### Table of band gap and mean nearest-neighbour distance for crystals of space group Fmm2 that contain copper

The following table contains calculated band gap and mean nearest-neighbour distance for 6 crystals of space group Fmm2 that contain copper. The calculations were done with PBEsol in Quantum ESPRESSO. I should add that these results say nothing about whether each crystal can actually be made. Some have not been made and exist only on paper.

```
crystal	band gap (eV)	mean nearest-neighbour distance (Å)
Al3InCu2	0.00	2.560
CuAg2SbSe4	0.00	2.459
Ga6Cu2AsP3Te4	0.22	2.440
CuPd5As2P2	0.00	2.369
Rb2Ti2Cu2P3N	0.52	2.326
Rb2Ti2Cu2PN3	0.59	2.191
```

As a rule, though with some exceptions, I find a smaller band gap for crystals whose mean nearest-neighbour distance is larger. This does not hold for Ga6Cu2AsP3Te4 and CuPd5As2P2. Although the mean nearest-neighbour distance of Ga6Cu2AsP3Te4 is larger (2.440 Å compared with 2.369 Å), its band gap of 0.22 eV is larger than the 0.00 eV of CuPd5As2P2.